## Current results on band gaps for crystals that contain silver

The table below lists the band gaps I have calculated so far for 10 crystals that contain silver, using PBEsol+D3 in GPAW. For the structures I used geometries previously relaxed with r2SCAN. The mean atomic mass in the table is not a calculated result. It follows directly from the formula of each crystal.

```
crystal      structure  mean atomic mass (u)  band gap (eV)
In4Ag5Sn            Cm                 111.7          0.000
CuAg              Pmma                  85.7          0.000
Ag3AsSe4        Pmn2_1                  89.3          0.000
AlCuAg2           C2/c                  76.6          0.000
GaAgSe2          I-42d                  83.9          0.279
Ag3PSe4         Pmn2_1                  83.8          0.352
GaAgO2            P3m1                  52.4          0.492
GaAgSeS     I2_12_12_1                  72.2          0.675
Cs2AgSbCl6       Fm-3m                  70.8          1.185
NaAgO           I4/mmm                  49.0          1.247
```

Broadly, a crystal with a larger band gap has a lower mean atomic mass in these results. The trend does not hold for GaAgSe2 and AlCuAg2. Although the band gap of GaAgSe2 is larger (0.279 eV compared with 0.000 eV), its mean atomic mass of 83.9 u is higher than the 76.6 u of AlCuAg2. With PBEsol+D3, calculated band gaps usually come out smaller than the measured values.